# Data on band gap, electron affinity and ionisation energy for films that contain indium

Covered here: 10 films that contain indium, each with its band gap, electron affinity and ionisation energy as calculated by PBEsol in CP2K. Prior to these calculations, r2SCAN was used to relax the structures.

```
crystal            crystal structure    film  band gap (eV)  electron affinity (eV)  ionisation energy (eV)
Al2In3As3P2(010)                  Cm   4.1 Å           1.82                     3.6                   5.433
In3P2N(11-20)                   P3m1   5.9 Å           0.52                     4.6                   5.124
AlInCu2O4(10-10)               P-3m1   5.3 Å           0.46                     4.5                   5.004
MgHfIn2O6(11-20)               P-3m1   7.0 Å           1.81                     4.1                   5.924
Ga3In2As4P(11-20)                R3m   4.1 Å           1.57                     3.7                   5.249
Na3In2CoO6(010)                 C2/m  14.1 Å           0.53                     3.2                   3.743
AlGaIn3P5(11-20)                 R3m   4.0 Å           1.94                     3.7                   5.675
AlGa2InP4(010)                    Cm   3.9 Å           1.95                     4.0                   5.933
In2O3(0001)                     R-3c   7.3 Å           1.53                     5.1                   6.622
GaInAs2(11-20)                  P3m1   8.3 Å           1.19                     3.9                   5.125
```

Values of ionisation energy range from 3.743 eV for Na3In2CoO6(010) up to 6.622 eV for In2O3(0001). Ionisation energy and band gap tend to rise together here: where the ionisation energy is higher, the band gap is usually larger too. In2O3(0001) and Al2In3As3P2(010) run against this tendency: In2O3(0001) has the higher ionisation energy of the two (6.622 eV against 5.433 eV), yet its band gap is smaller (1.53 eV against 1.82 eV).